The table lists 7 point defects in crystals that contain tungsten together with their maximum gap near the Fermi level and change in volume per atom, calculated with r2SCAN+D3(BJ) in VASP.

<table>
<tr><th>crystal</th><th>crystal structure</th><th>defect</th><th>max. gap near the Fermi level (eV)</th><th>change in volume (%)</th></tr>
<tr><td>WS2</td><td>P6_3/mmc</td><td>V-doped, cell of 24 atoms</td><td>0.840</td><td>-1.1</td></tr>
<tr><td>W3MoSe4S4</td><td>Pm</td><td>Cl-doped, cell of 24 atoms</td><td>0.804</td><td>-0.1</td></tr>
<tr><td>W2SeS3</td><td>Pmm2</td><td>Re-doped, cell of 24 atoms</td><td>0.606</td><td>0.0</td></tr>
<tr><td>W4Te3Se5</td><td>Cm</td><td>10% P</td><td>0.582</td><td>-0.7</td></tr>
<tr><td>W2Te2SeS</td><td>P3m1</td><td>Bi-doped, cell of 24 atoms</td><td>0.410</td><td>1.6</td></tr>
<tr><td>WMoSe2S2</td><td>P-6m2</td><td>Cl-doped, cell of 24 atoms</td><td>0.372</td><td>0.9</td></tr>
<tr><td>WTeSe</td><td>P-6m2</td><td>Nb-doped, cell of 24 atoms</td><td>0.340</td><td>1.1</td></tr>
</table>

The largest maximum gap near the Fermi level in the table belongs to V-doped WS2, with 0.840 eV, and the smallest to Nb-doped WTeSe, with 0.340 eV. A larger maximum gap near the Fermi level goes, as a rule, with a smaller change in volume per atom. Of Cl-doped W3MoSe4S4 and W4Te3Se5 with 10% P, it is Cl-doped W3MoSe4S4 that has the larger maximum gap near the Fermi level (0.804 eV, against 0.582 eV for W4Te3Se5 with 10% P). Its change in volume per atom, however, is larger: -0.1 % against -0.7 %. Averaged over the 3 crystals that contain tellurium, the maximum gap near the Fermi level is 0.444 eV, compared with 0.655 eV for the others.